This table gives calculated maximum atomic spin moment and change in volume per atom of 18 point defects in crystals that contain tellurium. The calculations were done with rev-vdW-DF2 in VASP 6.6.1.

```
crystal      crystal structure                                                                 defect  max. spin moment of an atom (μB)  change in volume (%)
MnBi2Te2S2                 R3m                                                                 25% Sn                             4.125                −2.316
CrTe2                    P-3m1                                             Se-doped, cell of 27 atoms                             2.664                −1.231
NbMo3Te3Se5               P3m1                                                                 20% As                             0.109                −1.064
NbWTe2Se2                 P3m1                                                                  25% V                             0.854                −0.992
WMo3Te6Se2                Pmm2                                             Fe-doped, cell of 24 atoms                             1.840                −0.677
WMoTeSe3                  P3m1                                             Fe-doped, cell of 36 atoms                             1.333                −0.371
VCoTe4                   P-6m2                                              W-doped, cell of 24 atoms                             0.541                −0.339
MoTe2                      R3m                                                               8.33% Fe                             1.427                −0.329
WMo2Te6                   P3m1                                             Fe-doped, cell of 36 atoms                             1.962                −0.252
WMoTe2Se2                P-6m2                                             Fe-doped, cell of 24 atoms                             2.017                −0.237
Mo2Te3Se                  P3m1  Fe-doped, −2.25% biaxial strain in the (0001) plane, cell of 24 atoms                             1.809                −0.177
W4Te7Se                     Pm                                             Fe-doped, cell of 24 atoms                             1.921                −0.065
Cr2SiTe6                 P-3m1                                                               12.5% Al                             2.719                 0.329
HfVTe4                    P2/m                                             Nb-doped, cell of 24 atoms                             1.526                 0.661
TiPtTe2Se2               P-3m1                                             Al-doped, cell of 24 atoms                             0.000                 0.918
Ni2SbTe2              P6_3/mmc                                                               8.33% Mn                             2.822                 1.036
Cr2SiGeTe6                  R3                                             Sn-doped, cell of 30 atoms                             3.034                 2.725
VWTe2S2                  P-6m2                                             In-doped, cell of 24 atoms                             1.060                 4.294
```

Compared crystal by crystal, maximum atomic spin moment and change in volume per atom follow no recognizable pattern.